Table of volume per atom, effective electron mass and minimum direct gap for crystals that contain calcium

The table below lists the volume per atom, effective electron mass and minimum direct gap of 6 crystals that contain calcium, as I calculated them with LDA+U in SIESTA. No calculation was needed for the mean atomic mass, since the formula fixes it.

| crystal | structure | mean atomic mass (u) | volume per atom (Å³) | electron mass (mₑ) | minimum direct gap (eV) |
|---|---|---|---|---|---|
| Ca2NiPtO6 | P-3m1 | 43 | 11.60 | 1.068 | 1.3 |
| CaHfPb2O6 | P4mm | 73 | 14.30 | 0.303 | 1.7 |
| SrCaTiSnO6 | Pmmm | 39 | 12.26 | 0.407 | 3.4 |
| Ca3Ti2SnO9 | Cmmm | 32 | 11.82 | 1.181 | 3.1 |
| CaPbC2O6 | R-3 | 37 | 12.77 | 1.138 | 4.2 |
| CaZrPb2O6 | P4mm | 64 | 14.52 | 0.310 | 1.7 |

The volume per atom and the effective electron mass tend to move in opposite directions, with some exceptions. I note Ca3Ti2SnO9 and Ca2NiPtO6 as one departure from the rule. The volume per atom of Ca3Ti2SnO9 (11.82 Å³) is larger than that of Ca2NiPtO6 (11.60 Å³), and still its effective electron mass, 1.181 mₑ, is larger than 1.068 mₑ. A mean volume per atom of 13.86 Å³ is found for the 3 crystals that contain lead, against 11.89 Å³ for the remaining ones. In this table the largest volume per atom belongs to CaZrPb2O6, with 14.52 Å³, and the smallest volume per atom to Ca2NiPtO6, with 11.60 Å³.